Band gap, effective electron mass and effective hole mass of crystals that contain scandium

The table lists 10 crystals that contain scandium with their band gap, effective electron mass and effective hole mass. All values were calculated with rSCAN in GPAW 26.7.0. Before these calculations, all structures had been relaxed with PBEsol.

| crystal | band gap (eV) | electron mass (mₑ) | hole mass (mₑ) |
|---|---|---|---|
| ScInN2 (R3m) | 1.65 | 0.2 | 0.9 |
| ScGaN2 (R3m) | 2.68 | 0.2 | 0.8 |
| ScAlGa2N4 (P-42m) | 3.12 | 0.3 | 1.6 |
| Sc2GaInO6 (R3) | 3.94 | 0.4 | 1.5 |
| NaScSe2 (R-3m) | 1.58 | 0.7 | 0.4 |
| YScN2 (P3m1) | 1.58 | 0.7 | 0.5 |
| ScGaSb2 (P3m1) | 0.64 | 0.7 | 0.2 |
| ScGaAs2 (P3m1) | 1.07 | 0.8 | 0.2 |
| CsRbScTlCl6 (F-43m) | 3.56 | 1.8 | 0.7 |
| Sc2H2C (I-4m2) | 0.93 | 1.9 | 0.6 |

As a rule, the effective hole mass is larger where the band gap is larger. The rule does not always hold. Compare NaScSe2 and Sc2H2C: band gap 1.58 eV and 0.93 eV, effective hole mass 0.4 mₑ and 0.6 mₑ. Here the crystal with the larger band gap has the smaller effective hole mass, against the trend.